The following table contains calculated values of the maximum gap near the Fermi level and substitution energy for 9 point defects in crystals that contain yttrium. The calculations were carried out in VASP with r2SCAN.

```
crystal    crystal structure                      defect  max. gap near the Fermi level (eV)  substitution energy (eV)
LaY2AlO6                  R3  Bi-doped, cell of 30 atoms                                3.57                     6.723
YAlN2                   R-3m  Mg-doped, cell of 28 atoms                                1.47                     2.224
YGa2InN4                 I-4  Ca-doped, cell of 32 atoms                                1.28                     2.925
Y2TaNbO8                  C2   P-doped, cell of 24 atoms                                1.26                     7.750
Y3Sc2InN6               P3m1  Sr-doped, cell of 36 atoms                                1.02                     3.789
YScIn2N4                R-3m  Ga-doped, cell of 32 atoms                                0.92                     4.618
YSc3AlN5                  Cm   O-doped, cell of 30 atoms                                0.81                    -3.007
YN                 rock salt  Sr-doped, cell of 54 atoms                                0.68                     3.805
YSc4GaN6                P2/m   C-doped, cell of 24 atoms                                0.31                     4.146
```

The substitution energy and the maximum gap near the Fermi level do not appear to be related in any clear way here.

The energies listed apply to neutral defects, where atoms are exchanged with the pure elements.